Crystals of the CdI2 type compared by lattice parameter c, density and mean nearest-neighbour distance

Calculations with PET-OMAD-S in UPET give the lattice parameter c, density and mean nearest-neighbour distance of 7 crystals of the CdI2 type, collected in the table below.

| crystal | c (Å) | density (g/cm³) | mean nearest-neighbour distance (Å) |
|---|---|---|---|
| Li2F | 4.961 | 1.57 | 1.9985 |
| Ti2C | 4.887 | 4.58 | 2.0929 |
| Nb2C | 4.952 | 7.92 | 2.1817 |
| Zr2C | 5.400 | 6.36 | 2.2771 |
| BaSi2 | 5.223 | 4.36 | 2.7005 |
| LiIn2 | 7.102 | 5.93 | 2.9631 |
| SnTe2 | 5.689 | 6.93 | 3.0231 |

By and large, the larger the mean nearest-neighbour distance, the larger the lattice parameter c. Ti2C and Li2F go against this tendency. Ti2C has the larger mean nearest-neighbour distance (2.0929 Å against 1.9985 Å), yet its lattice parameter c is smaller than that of Li2F: 4.887 Å compared with 4.961 Å. Looking at mean nearest-neighbour distance alone, SnTe2 leads with 3.0231 Å, and Li2F trails with 1.9985 Å.